For 12 crystals of three elements, the electronic permittivity, transverse speed of sound and minimum optical phonon frequency were calculated with PBEsol in VASP 6.6.1 and are given below. Unlike the other columns, the mean atomic mass does not come from the calculations but from the formula.

| crystal | structure | mean atomic mass (u) | electronic relative permittivity | transverse speed of sound (km/s) | min. optical phonon at Γ (cm⁻¹) |
|---|---|---|---|---|---|
| GaAlN2 | P4/mmm | 31.18 | 6.49 | 5.60 | 223.40 |
| NaSrAs | half-Heusler | 61.84 | 6.55 | 2.28 | 148.73 |
| BSbO4 | I4_1/amd | 32.76 | 4.53 | 4.65 | 135.50 |
| HfSi5N8 | R-3m | 30.78 | 6.27 | 5.86 | 106.38 |
| K2PtH4 | I4/mmm | 39.62 | 2.96 | 1.53 | 94.67 |
| HfGeO4 | Pmn2_1 | 52.52 | 4.72 | 3.77 | 92.19 |
| Zn4Se3S | P-43m | 66.31 | 7.11 | 2.41 | 66.44 |
| CsLiSe | P4/nmm | 72.94 | 4.60 | 1.73 | 55.86 |
| YTlSe2 | R-3m | 112.81 | 8.66 | 1.97 | 46.67 |
| LaTlS2 | R-3m | 101.85 | 7.27 | 1.95 | 45.81 |
| CsZnBr3 | P6_3/mmc | 87.60 | 3.65 | 1.17 | 32.45 |
| NbBiO4 | Cmmm | 60.98 | 7.92 | 2.91 | −172.15 |

Of all entries, the minimum optical phonon frequency is highest for GaAlN2, at 223.40 cm⁻¹, and lowest for NbBiO4, at −172.15 cm⁻¹. Where the mean atomic mass is higher, the minimum optical phonon frequency is usually lower. NaSrAs has a higher mean atomic mass than K2PtH4, 61.84 u against 39.62 u, but a higher minimum optical phonon frequency, 148.73 cm⁻¹ against 94.67 cm⁻¹. This runs against the trend. NaSrAs and NbBiO4 have nearly the same mean atomic mass (61.84 u and 60.98 u) but clearly different minimum optical phonon frequencies (148.73 cm⁻¹ and −172.15 cm⁻¹). Phonon table: negative frequencies are imaginary and show that the structure is not stable in this form.